Listed are 6 crystals that contain titanium with their net spin moment per atom and density, as calculated by PBEsol in GPAW 26.7.0. Unlike the other values, the mean atomic mass was not calculated but taken from the formula.

```
crystal,net moment per atom (μB),density (g/cm³),mean atomic mass (u)
TiAlCoIr (Pmmm),0.218,10.237,81.50
Ti3Ta3C4 (P3m1),0.033,9.721,73.45
Hf2TiVO8 (Cm),0.083,6.153,48.65
Ba2TiMnO6 (Fm-3m),0.300,6.468,47.35
Ti2Nb3CrN6 (P3m1),0.178,7.250,42.54
TiV3O8 (P2/m),0.250,4.582,27.39
```

The density is highest for TiAlCoIr, with 10.237 g/cm³, and lowest for TiV3O8, with 4.582 g/cm³. A general tendency is seen: as the mean atomic mass becomes higher, the density mostly becomes higher too. An exception is seen for Hf2TiVO8 and Ti2Nb3CrN6: Hf2TiVO8 has the higher mean atomic mass of the two (48.65 u against 42.54 u), yet its density is lower (6.153 g/cm³ against 7.250 g/cm³). For Hf2TiVO8, heavier atoms are found than for Ti2Nb3CrN6, yet a lower density. More room is taken up per atom in Hf2TiVO8, 13.1 Å³ against 9.7 Å³, which fully explains this because density is mean atomic mass over volume per atom. Averaged over the 3 crystals that contain oxygen, the density is 5.734 g/cm³. For the remaining crystals the average is 9.069 g/cm³.